**The defect formation energy and maximum shift of a host atom of point defects in crystals that contain tungsten from calculation**

Below are the defect formation energy and maximum shift of a host atom of 10 point defects in crystals that contain tungsten, all calculated with rev-vdW-DF2 using VASP 6.6.1.

| crystal | crystal structure | defect | defect formation energy (eV) | max. shift of a host atom (Å) |
|---|---|---|---|---|
| W4Se7S | P3m1 | W interstitial, cell of 37 atoms | 4.576 | 2.0 |
| W2TeSe3 | P3m1 | Se-on-W antisite (next to 3 Se and 3 Te), cell of 24 atoms | 3.114 | 0.5 |
| WMo3Te5Se3 | P3m1 | Se vacancy (site 3 of 3), cell of 35 atoms | 3.171 | 0.4 |
| WMoTeS3 | P3m1 | Te-on-Mo antisite, cell of 24 atoms | 4.649 | 0.3 |
| WMo3Te2Se6 | P3m1 | W-on-Se antisite (site 2 of 6), cell of 36 atoms | 5.418 | 0.2 |
| NbWTe4 | P-6m2 | W vacancy, cell of 23 atoms | 2.227 | 0.2 |
| WMoTe2Se2 | P3m1 | Mo vacancy (next to 6 Se), cell of 35 atoms | 5.021 | 0.1 |
| W2Te3Se | P3m1 | Se vacancy, cell of 23 atoms | 3.605 | 0.1 |
| WMoTe3Se | P3m1 | Li interstitial, cell of 25 atoms | −0.362 | 0.1 |
| TaWSe4 | P-6m2 | W vacancy, cell of 23 atoms | 4.492 | 0.1 |

Of the crystals in the table, the W-on-Se antisite in WMo3Te2Se6 has the highest defect formation energy, at 5.418 eV, and the Li interstitial in WMoTe3Se has the lowest defect formation energy, at −0.362 eV. Across the table, the defect formation energy and the maximum shift of a host atom vary without a clear pattern between them. For the W interstitial in W4Se7S the maximum shift of a host atom is 2.0 Å and for the W vacancy in TaWSe4 it is 0.1 Å, a clear difference, even though their defect formation energy values, 4.576 eV and 4.492 eV, are nearly the same.

Defect energies are for atoms exchanged with the pure elements, and the defects are neutral.